**Band gaps of crystals that contain indium**

We calculated the band gaps of 9 crystals that contain indium with HSE03 in VASP. The table gives the values. The crystal structures had been relaxed beforehand with PBEsol. The mean atomic mass in the table was not a result of the calculations but followed from the formula of each crystal.

```
crystal,structure,mean atomic mass (u),band gap (eV)
InAu2As2P,P3m1,114.9,0.000
GaInSb2,P3m1,107.0,0.000
In2AsP,R3m,83.9,0.682
GaInAs2,P3m1,83.6,0.282
AlIn3P4,P-4m2,61.9,1.825
AlIn3P4,I2_12_12_1,61.9,1.885
GaInP2,P3m1,61.6,1.308
Al4InP5,R3m,37.8,1.606
Y2Sc6AlInN10,Pm,36.5,1.129
```

The band gap and the mean atomic mass mostly ran in opposite directions: crystals with a larger band gap generally showed a lower mean atomic mass. Comparing AlIn3P4 (I2_12_12_1) with Y2Sc6AlInN10 went against the tendency: the band gap of AlIn3P4 (I2_12_12_1) was larger (1.885 eV against 1.129 eV), yet its mean atomic mass was higher (61.9 u against 36.5 u). Splitting the table gave a mean band gap of 1.611 eV for the 4 crystals that contain aluminium and of 0.454 eV for the rest. Along the series GaInP2 1.308 eV, GaInAs2 0.282 eV, GaInSb2 0.000 eV, in which one element moved down its group while the rest stayed the same, every step lowered the band gap.